The table we put together listed the energy above the bulk and layer spacing of 9 sheets that contain selenium, all calculated with PET-MAD-S 1.6+D3(BJ) in UPET.

| crystal | form | energy above the bulk (J/m²) | layer spacing (Å) |
|---|---|---|---|
| W3SeS5 | 2 layers | 0.52 | 6.22 |
| AlSe | 2 layers | 0.26 | 8.17 |
| SnSe2 | 4 layers | 0.31 | 6.18 |
| Sn2Se3S | 2 layers | 0.31 | 6.13 |
| Ga2TeSe | 4 layers | 0.29 | 8.19 |
| Hf3TiSe8 | 2 layers | 0.37 | 6.16 |
| Ga6TeSe3S2 | 2 layers | 0.30 | 8.02 |
| Ga2Se5 | 2 layers | 0.32 | 6.24 |
| ZrSeS | 5 layers | 0.36 | 5.95 |

Of all the crystals, W3SeS5 had the highest energy above the bulk, 0.52 J/m², and AlSe had the lowest energy above the bulk, 0.26 J/m². We saw energy above the bulk run against layer spacing in the main, so that a larger layer spacing usually went with a lower energy above the bulk. Take W3SeS5 and Sn2Se3S. W3SeS5 had a larger layer spacing (6.22 Å vs. 6.13 Å) but a higher energy above the bulk (0.52 J/m² vs. 0.31 J/m²), which went against the trend. The layer spacing alone did not settle the energy above the bulk. W3SeS5 at 6.22 Å and Ga2Se5 at 6.24 Å were close in layer spacing, yet their energies above the bulk were 0.52 J/m² and 0.32 J/m².